Crystals of three elements compared by volume per atom and formation energy

Each row is one of 11 crystals of three elements. The columns give volume per atom and formation energy. Every value was calculated with PBE+D4, using CP2K.

```
crystal   structure  volume per atom (Å³)  formation energy (eV/atom)
CaLiO2       P4/mmm                  11.7                     −2.0183
Cu2NCl           C2                  14.6                      0.2438
NaAgO        I4/mmm                  17.2                     −0.7821
Ga2SeS        P-6m2                  22.8                     −0.6663
Al3SbP2        P3m1                  23.0                     −0.3616
Ca3BiN        Pm-3m                  23.5                     −1.0361
GaIn2P3        P3m1                  23.9                     −0.2567
Al2SbP       Pmn2_1                  24.3                     −0.3126
Lu4Bi3P       Pm-3m                  27.4                     −0.8563
K3AgCl4       Pm-3m                  28.6                     −1.6558
Cd3HgSe4         Pm                  29.2                     −0.4444
```

No clear trend links the formation energy to the volume per atom here. The highest formation energy belongs to Cu2NCl, at 0.2438 eV/atom. The lowest belongs to CaLiO2, at −2.0183 eV/atom.